This table gives 13 point defects in crystals that contain carbon and their defect formation energy and density of states near the Fermi level. All values come from r2SCAN calculations run in the unnamed plane-wave code.

\begin{tabular}{lrrrr}
\hline
crystal & crystal structure & defect & defect formation energy (eV) & DOS within 0.4 eV of the Fermi level (states/eV per atom) \\
\hline
Ti6CN5 & C2/m & C interstitial, cell of 25 atoms & 6.1 & 0.382 \\
Si4Ge3C & P-43m & C vacancy, cell of 63 atoms & 2.1 & 0.146 \\
Nb2AsC & P6\_3/mmc & As-on-C antisite, cell of 32 atoms & 2.1 & 0.346 \\
TiVC2 & P4/mmm & Ti vacancy, cell of 31 atoms & 7.1 & 0.363 \\
Ti3CN2 & C2/m & Ti vacancy (site 1 of 4), cell of 35 atoms & 4.1 & 0.276 \\
Ti3Ta3Al2C4 & P3m1 & C interstitial, cell of 49 atoms & 0.8 & 0.334 \\
Nb3CN2 & P-6m2 & C vacancy, cell of 23 atoms & 2.1 & 0.298 \\
La2C3 & I-43d & C vacancy, cell of 39 atoms & 0.4 & 0.514 \\
TaW2Mo2C5 & P3m1 & W vacancy (site 1 of 2), cell of 39 atoms & 6.0 & 0.283 \\
HfTa4C5 & R-3m & Hf vacancy, cell of 39 atoms & 6.0 & 0.265 \\
Zr2W2C3 & R3m & W vacancy (site 1 of 2), cell of 27 atoms & 3.3 & 0.325 \\
Hf2Ti4C3N3 & C2 & C vacancy (site 2 of 3), cell of 35 atoms & 1.2 & 0.293 \\
TaNb2C3 & P2/m & C vacancy (site 3 of 4), cell of 23 atoms & 0.7 & 0.342 \\
\hline
\end{tabular}

The defect formation energy does not follow the density of states near the Fermi level in any clear way here. Among these crystals, the defect formation energy is highest for the Ti vacancy in TiVC2 and lowest for the C vacancy in La2C3. The values are 7.1 eV and 0.4 eV.